The table lists distance to the site's neighbours and change in volume per atom for 7 point defects in crystals that contain oxygen. All values were calculated with PET-OMat-S in UPET.

<table>
<tr><th>crystal</th><th>crystal structure</th><th>defect</th><th>mean distance to neighbours (Å)</th><th>change in volume (%)</th></tr>
<tr><td>Zr4H7O</td><td>P-43m</td><td>Sc-doped, cell of 24 atoms</td><td>2.114</td><td>−0.4</td></tr>
<tr><td>Ca2WMoO8</td><td>C2</td><td>6.25% N</td><td>1.881</td><td>1.3</td></tr>
<tr><td>Ca3GeO</td><td>Imma</td><td>Bi-doped, cell of 30 atoms</td><td>3.445</td><td>1.6</td></tr>
<tr><td>AlAsN2O</td><td>Cc</td><td>Sn-doped, cell of 30 atoms</td><td>2.031</td><td>3.1</td></tr>
<tr><td>ZrTiPb2O6</td><td>P4mm</td><td>Lu-doped, cell of 40 atoms</td><td>2.156</td><td>3.0</td></tr>
<tr><td>YInO3</td><td>R3c</td><td>12.5% Ce</td><td>2.272</td><td>1.3</td></tr>
<tr><td>TiO2</td><td>P4_2/mnm</td><td>W-doped, cell of 24 atoms</td><td>2.013</td><td>1.8</td></tr>
</table>

Across these rows, distance to the site's neighbours and change in volume per atom vary without a clear pattern.